# Calculated mean nearest-neighbour distance, formation energy and density of crystals that contain tellurium

For 15 crystals that contain tellurium, the table gives mean nearest-neighbour distance, formation energy and density. The values come from SevenNet-0 calculations run in SevenNet.

| crystal | structure | mean nearest-neighbour distance (Å) | formation energy (eV/atom) | density (g/cm³) |
|---|---|---|---|---|
| Sr2Zr2Te3O3 | Pmmm | 2.586 | −1.7705 | 5.198 |
| Li2TeO4 | Cmcm | 1.897 | −1.4607 | 3.947 |
| LaSbTe | P4/nmm | 3.219 | −1.2999 | 6.799 |
| Sc2GeTe4 | Cmme | 2.919 | −0.8462 | 5.376 |
| CaMgTe4 | P2_1/c | 2.868 | −0.7959 | 4.844 |
| MgSnPb3Te2Se3 | Cm | 2.908 | −0.5795 | 6.950 |
| YCu3Te3 | R-3 | 2.664 | −0.5354 | 6.548 |
| ZnCdTe2 | P3m1 | 2.734 | −0.4740 | 5.468 |
| Pb2TeS | C2/m | 3.029 | −0.4671 | 7.631 |
| MgPdTe4 | P2_1/c | 2.792 | −0.4342 | 6.558 |
| Sn3Pb3Te5S | Pmmm | 3.152 | −0.3695 | 6.924 |
| MnCdTe2 | P3m1 | 2.774 | −0.2968 | 5.124 |
| Ge3Pb3Te5S | Pmmm | 3.064 | −0.1941 | 6.835 |
| CuBiTe2 | P-4m2 | 2.721 | −0.1475 | 6.365 |
| CuAg2TeS3I | Cm | 2.444 | −0.1349 | 5.137 |

As a rule, the entries with a higher density are also those with a larger mean nearest-neighbour distance. The trend does not hold for YCu3Te3 and CaMgTe4. Although the density of YCu3Te3 is higher (6.548 g/cm³ versus 4.844 g/cm³), its mean nearest-neighbour distance is smaller (2.664 Å versus 2.868 Å). At the top of the range in mean nearest-neighbour distance stands LaSbTe with 3.219 Å. At the bottom stands Li2TeO4 with 1.897 Å.